We start with 10 crystals of the NiAs type. Their density and lattice parameter a were calculated with WC in Quantum ESPRESSO, and the table shows the results. The mean atomic mass in the table is not a calculated result. It follows directly from the chemical formula.

```
crystal  mean atomic mass (u)  density (g/cm³)  a (Å)
PbTe                   167.40            8.180  4.470
PtBi                   202.03           14.694  4.379
AuSn                   157.84           11.593  4.337
CdAu                   154.69           11.884  4.288
PtSn                   156.90           12.869  4.140
IrPb                   199.71           15.948  4.136
RhPb                   155.06           12.662  4.041
LiAu                   101.95            9.327  3.955
SiGe                    50.36            4.707  3.769
BAs                     42.87            5.779  3.224
```

Crystals with a higher mean atomic mass tend to have a larger lattice parameter a as well, although the trend is not strict. Not every pair follows this pattern. Compare IrPb and AuSn: IrPb has the higher mean atomic mass, 199.71 u to 157.84 u, and still its lattice parameter a, 4.136 Å, is smaller than the 4.337 Å of AuSn. The lattice parameter a is largest for PbTe (4.470 Å) and smallest for BAs (3.224 Å).